## Results for crystals that contain hafnium: bulk modulus, density, shear modulus and elastic constant C44

The bulk modulus, density, shear modulus and elastic constant C44 given here for 7 crystals that contain hafnium were obtained by calculation, with PET-MAD-S 1.6 as the method and UPET as the code.

```
crystal,bulk modulus (GPa),density (g/cm³),shear modulus (GPa),C44 (GPa)
HfTl2As2S6 (P-3),31,5.4,14.60,9.9
Hf2SiN4 (I-42d),195,8.6,99.22,125.9
HfC (zinc blende),148,10.0,52.09,72.2
HfMo3N4 (P-3m1),297,10.4,169.90,232.5
HfRuTe (half-Heusler),143,11.0,51.78,44.9
Hf2VCN2 (P3m1),228,11.3,152.26,176.1
HfIr3 (Cu3Au type),251,20.4,179.96,220.0
```

The highest density in this set belongs to HfIr3 (20.4 g/cm³), and the lowest density belongs to HfTl2As2S6 (5.4 g/cm³). As a broad tendency, the crystals with a higher density are also the ones with a higher shear modulus, though not in every case. Not every pair fits the tendency. The density of HfRuTe (11.0 g/cm³) is higher than that of Hf2SiN4 (8.6 g/cm³), but the shear modulus of HfRuTe, 51.78 GPa, is lower than the 99.22 GPa found for Hf2SiN4.